This table holds 10 crystals of four elements. For each one it gives the elastic constant C11 and mean nearest-neighbour distance, as calculated with SevenNet-0 in SevenNet.

| crystal | C11 (GPa) | mean nearest-neighbour distance (Å) |
|---|---|---|
| SrCaCr2Bi4 (P4mm) | 53 | 3.127 |
| CaLi4CdGe2 (R-3m) | 67 | 2.724 |
| Zn2HgTe2Se (P3m1) | 58 | 2.653 |
| Co2Ni2RuSi10 (I4mm) | 171 | 2.341 |
| K2LiFeF6 (P-3m1) | 44 | 2.163 |
| Ba2TaAlO6 (P4/mmm) | 285 | 2.153 |
| Na2LiAlF6 (Fm-3m) | 89 | 2.019 |
| Cu5HgSbO6 (P-31c) | 141 | 1.977 |
| Li2IrReO6 (R3) | 208 | 1.948 |
| Al2GaInO6 (R32) | 323 | 1.947 |

In most cases, a crystal with a larger mean nearest-neighbour distance has a lower elastic constant C11. This is a tendency, not a law. Compare CaLi4CdGe2 and K2LiFeF6: mean nearest-neighbour distance 2.724 Å and 2.163 Å, elastic constant C11 67 GPa and 44 GPa. Here the crystal with the larger mean nearest-neighbour distance has the higher elastic constant C11, against the trend. Of all crystals here, SrCaCr2Bi4 has the largest mean nearest-neighbour distance. Its value is 3.127 Å. The smallest mean nearest-neighbour distance belongs to Al2GaInO6, with 1.947 Å.